### Crystals that contain zirconium: calculated mean nearest-neighbour distance and density

Using PET-OMat-S in UPET, we calculated the mean nearest-neighbour distance and density of 11 crystals that contain zirconium, which the table below summarizes. The column of mean atomic mass is determined by the formula, not by the calculations.

```
crystal      structure  mean nearest-neighbour distance (Å)  density (g/cm³)  mean atomic mass (u)
ScZrIr4          F-43m                                2.768           14.757                   151
ZrHfN2          P4/nmm                                2.248           10.391                    74
ZrHfSi2Ge2        F222                                2.695            7.523                    79
Zr2HfPb3Se9       P3m1                                2.656            6.154                   113
ZrGeTe4         Cmc2_1                                2.769            5.929                   112
ZrB          rock salt                                2.453            5.742                    51
ScZr2AgO6        I-42m                                2.168            5.573                    43
ScZr2V            Pmm2                                3.012            5.444                    70
ZrNbSi4           F222                                2.613            5.242                    49
SrCaZrTiO6       F-43m                                2.150            4.588                    36
ZrSi5N8           R-3m                                1.854            4.327                    25
```

ScZrIr4 has the highest density in the table, and ZrSi5N8 has the lowest density. Where the density is higher, the mean atomic mass is usually higher too. Compared with Zr2HfPb3Se9, ZrHfN2 has a higher density (10.391 g/cm³ against 6.154 g/cm³) but a lower mean atomic mass (74 u against 113 u), contrary to the trend. Zr2HfPb3Se9 is less dense than ZrHfN2 although its atoms are heavier, because they take up more room (30.46 Å³ per atom against 11.89 Å³).